The table lists the maximum shift of a host atom and maximum atomic spin moment of 8 titanium vacancies, all calculated with PBE in Quantum ESPRESSO.

```
crystal	crystal structure	defect	max. shift of a host atom (Å)	max. spin moment of an atom (μB)
SrCaTi2O6	I-42m	Ti vacancy, cell of 39 atoms	0.20	0.363
TiCrS4	Cmmm	Ti vacancy, cell of 23 atoms	0.22	1.879
Sr5ZrTi4O15	R-3m	Ti vacancy (site 2 of 2), cell of 24 atoms	0.22	0.475
HfTiS4	–	Ti vacancy, sheet, cell of 35 atoms	0.33	0.274
BaSrTi2O6	R3m	Ti vacancy (site 1 of 2), cell of 29 atoms	0.39	0.767
KLaTi2O6	Amm2	Ti vacancy, cell of 29 atoms	0.39	0.609
BaTiO3	Amm2	Ti vacancy, cell of 29 atoms	0.40	0.399
TiSiO4	P2	Ti vacancy (site 2 of 3), cell of 35 atoms	1.06	0.288
```

Across the table, the maximum shift of a host atom and the maximum atomic spin moment vary without a clear pattern between them.